# Crystals of three elements: mean nearest-neighbour distance and minimum direct gap

This table holds calculated mean nearest-neighbour distance and minimum direct gap for 9 crystals of three elements. The calculations used vdW-DF-cx and were run in Quantum ESPRESSO 7.5. Mean atomic masses are given from the formula and are not calculation results.

| crystal | structure | mean nearest-neighbour distance (Å) | mean atomic mass (u) | minimum direct gap (eV) |
|---|---|---|---|---|
| WSeS | R3m | 2.45 | 98.3 | 1.809 |
| ZrHgN2 | R-3m | 2.30 | 80.0 | 1.137 |
| PbZrO3 | Amm2 | 2.10 | 69.3 | 2.873 |
| GaAlAs2 | P-4m2 | 2.46 | 61.6 | 0.925 |
| CuBSe2 | I-42d | 2.15 | 58.1 | 1.405 |
| ZrCdN2 | R-3m | 2.28 | 57.9 | 2.247 |
| KTaO3 | cubic perovskite | 2.16 | 53.6 | 2.825 |
| ZnPtF6 | R-3 | 1.97 | 46.8 | 2.121 |
| B4PN3 | Amm2 | 1.63 | 14.5 | 0.455 |

Knowing the minimum direct gap of a crystal here says little about its mean nearest-neighbour distance.